## The band gaps of crystals that contain tin

Calculations with mTASK in VASP 6.6.1 yield the band gaps of the 7 crystals that contain tin in the table. The calculations start from structures relaxed earlier with r2SCAN. The mean atomic mass is not a result of the calculations but follows from the formula.

```
crystal	structure	band gap (eV)	mean atomic mass (u)
ZrSnO4	P2_1/c	4.505	45.7
CdCu2SnSeS3	Cm	0.723	66.7
BeCu2SnSe4	Ama2	0.000	71.3
CdSnP2	I-42d	1.531	73.3
SrCaSn2O6	P4/mmm	3.086	46.1
CaSnO3	R-3	5.158	41.4
Ba2ZrSnO6	Fm-3m	5.571	58.1
```

Crystals with a larger band gap tend to have a lower mean atomic mass. An exception is Ba2ZrSnO6: its band gap is larger than that of ZrSnO4 (5.571 eV against 4.505 eV), yet its mean atomic mass is higher (58.1 u against 45.7 u).